### Results for band gap and formation energy of crystals of space group C2

This table contains 20 crystals of space group C2. Their band gap and formation energy were computed in VASP with PBE.

```
crystal        band gap (eV)  formation energy (eV/atom)
Li4Cd2SiGeO8             2.6                       -1.97
CdSi2SnO7                2.6                       -2.17
RbLiBi2O4                2.2                       -1.36
SiGeSn2S8                1.7                       -0.35
K2Hg3Ge2S8               1.6                       -0.53
GaAlAs2                  0.9                       -0.42
Sc4Se2SO3                0.8                       -2.38
ZnCu4HgSi2Se8            0.3                       -0.33
Ta3WSi2                  0.0                       -0.44
WC3O8                    0.0                       -0.95
K4IrRuO6                 0.0                       -1.11
Sn6Te3Se2S               0.0                       -0.34
Si3GeC2                  0.0                        0.21
In2Au3Pb                 0.0                       -0.06
Au10SnBi                 0.0                        0.00
NaLiGe2                  0.0                       -0.07
Ga2In2As3P               0.0                       -0.29
TaNb3Bi4                 0.0                        0.36
Co4SiGe7                 0.0                       -0.18
In5Sb2As3                0.0                       -0.18
```

A tendency is seen for the band gap to fall as the formation energy rises: a higher formation energy mostly goes with a smaller band gap. An exception is found in ZnCu4HgSi2Se8 and K4IrRuO6: the formation energy of ZnCu4HgSi2Se8 is higher (-0.33 eV/atom against -1.11 eV/atom), yet its band gap is larger (0.3 eV against 0.0 eV). A deviation of the same kind is observed for SiGeSn2S8 relative to WC3O8. The formation energy of SiGeSn2S8 is higher, at -0.35 eV/atom against -0.95 eV/atom, but a larger band gap is obtained for it (1.7 eV against 0.0 eV). The lowest formation energy was calculated for Sc4Se2SO3 and the highest for TaNb3Bi4, with values of -2.38 eV/atom and 0.36 eV/atom respectively. The 6 crystals that contain oxygen have a mean formation energy of -1.66 eV/atom. For the others, the mean is -0.19 eV/atom.

The band gaps given by PBE are usually smaller than measured values.